**Density of states near the Fermi level and substitution energy for a set of point defects in crystals that contain titanium**

The following table collects the calculated density of states near the Fermi level and substitution energy of 13 point defects in crystals that contain titanium. The calculations were carried out in the unnamed code at the r2SCAN level.

```
crystal      crystal structure                      defect  DOS within 0.4 eV of the Fermi level (states/eV per atom)  substitution energy (eV)
Ti3SiC2               P6_3/mmc  As-doped, cell of 48 atoms                                                        0.3                     -0.36
Ti3Ta3Al2C4               P3m1  Zr-doped, cell of 48 atoms                                                        0.3                      0.33
Ti2CN                     R-3m   S-doped, cell of 28 atoms                                                        0.3                      2.33
ZrHfTi2Si4                 P-1  In-doped, cell of 32 atoms                                                        0.4                      1.84
Hf2Ti2NbN5                 R3m   W-doped, cell of 40 atoms                                                        0.4                      2.36
TiAlCu2                Heusler  Zr-doped, cell of 32 atoms                                                        0.4                     -0.10
TiPd3                 P6_3/mmc  Hf-doped, cell of 48 atoms                                                        0.4                     -0.77
Ti2N                  I4_1/amd  Se-doped, cell of 30 atoms                                                        0.5                      4.94
Ti2SiGe                   Pmmm  Ga-doped, cell of 32 atoms                                                        0.6                      0.07
TiCr2              cubic Laves  Nb-doped, cell of 24 atoms                                                        0.6                     -0.02
Ti2Pd                   I4/mmm  Au-doped, cell of 27 atoms                                                        0.7                      0.39
Ti10Si3Ge3               P-62m  Ni-doped, cell of 32 atoms                                                        0.7                      1.77
Ti5Ga4                P6_3/mcm  In-doped, cell of 36 atoms                                                        0.9                      0.54
```

The highest substitution energy in the table belongs to Se-doped Ti2N, with 4.94 eV, and the lowest to Hf-doped TiPd3, with -0.77 eV. Within this table, the substitution energy and the density of states near the Fermi level show no clear relation. The energies listed are those of neutral defects, referred to the pure elements for the atoms added or removed.